# Work function and density of states near the Fermi level of films with (010) faces that contain germanium

Listed are 11 films with (010) faces that contain germanium together with their work function and density of states near the Fermi level. The values were calculated in GPAW with PBE. The calculations start from structures that had already been relaxed at the PBEsol level.

\begin{tabular}{lrrrr}
\hline
crystal & crystal structure & film & work function (eV) & DOS within 0.2 eV of the Fermi level (states/eV per atom) \\
\hline
PtIrSiGe(010) & Pmc2\_1 & 12.2 Å & 4.9 & 0.21 \\
Si2GeSnC2(010) & Cm & 5.2 Å & 4.8 & 0.39 \\
Si4Ge3SnC2(010) & Cm & 5.5 Å & 4.8 & 0.37 \\
PtGe(010) & – & 7 Å, Pt at the surface & 4.8 & 0.42 \\
Pt2SiGe(010) & P2\_1/m & 7.3 Å & 4.7 & 0.39 \\
NiPtGe2(010) & P2\_1/m & 7.2 Å & 4.6 & 0.52 \\
TiGe2(010) & – & 11 Å, Ge at the surface & 4.5 & 0.52 \\
TaWSi2Ge2(010) & Amm2 & 4.6 Å & 4.5 & 0.85 \\
TiSiGe(010) & C2/c & 8.4 Å & 4.4 & 0.57 \\
VGeSn(010) & Fdd2 & 11.2 Å & 4.2 & 0.89 \\
Ca2AgGe(010) & Amm2 & 7.7 Å & 3.0 & 0.60 \\
\hline
\end{tabular}

A tendency can be seen for the density of states near the Fermi level to be lower in those crystals whose work function is larger. One departure from this pattern concerns PtGe(010) and Pt2SiGe(010). The work function of PtGe(010) is larger (4.8 eV against 4.7 eV), while its density of states near the Fermi level is higher (0.42 states/eV per atom against 0.39 states/eV per atom). Of the crystals listed, 4 contain platinum. Their density of states near the Fermi level averages 0.39 states/eV per atom, while the remaining crystals average 0.60 states/eV per atom.